This table covers 7 crystals of space group R3m. Listed are band gap and mean nearest-neighbour distance, calculated at the PBE+D3(BJ) level with SIESTA.

<table>
<tr><th>crystal</th><th>band gap (eV)</th><th>mean nearest-neighbour distance (Å)</th></tr>
<tr><td>ZnS</td><td>2.40</td><td>2.3437</td></tr>
<tr><td>MgS</td><td>3.49</td><td>2.4526</td></tr>
<tr><td>GaIn3P4</td><td>0.52</td><td>2.4926</td></tr>
<tr><td>CdS</td><td>1.32</td><td>2.5418</td></tr>
<tr><td>ZnHgTeSe</td><td>0.00</td><td>2.5952</td></tr>
<tr><td>Cd2PI</td><td>0.24</td><td>2.6092</td></tr>
<tr><td>In5BiSb4</td><td>0.00</td><td>2.8502</td></tr>
</table>

In most pairs of crystals, the one with the larger band gap has the smaller mean nearest-neighbour distance. MgS and ZnS do not fit this pattern. Band gap is larger for MgS (3.49 eV against 2.40 eV), while its mean nearest-neighbour distance is larger (2.4526 Å against 2.3437 Å). The largest mean nearest-neighbour distance in the table belongs to In5BiSb4 at 2.8502 Å, the smallest to ZnS at 2.3437 Å. Band gaps calculated with PBE+D3(BJ) are usually smaller than measured ones.